Calculations with HSEsol in the unnamed plane-wave code gave the maximum atomic spin moment and volume per atom of 6 crystals of two elements. These values are collected in the table.

```
crystal	max. spin moment of an atom (μB)	volume per atom (Å³)
VO2 (rutile)	0.884	9.5
CoSi (CsCl type)	1.064	10.3
VCo (CsCl type)	1.809	11.8
Co3Pt (Cu3Au type)	2.165	12.2
Fe3Pt (Cu3Au type)	3.290	13.1
ZrCo (CsCl type)	1.713	16.5
```

Where the volume per atom is larger, the maximum atomic spin moment is mostly larger too. ZrCo is an exception. Its volume per atom is larger than that of Co3Pt, 16.5 Å³ against 12.2 Å³. Yet its maximum atomic spin moment is smaller, 1.713 μB against 2.165 μB.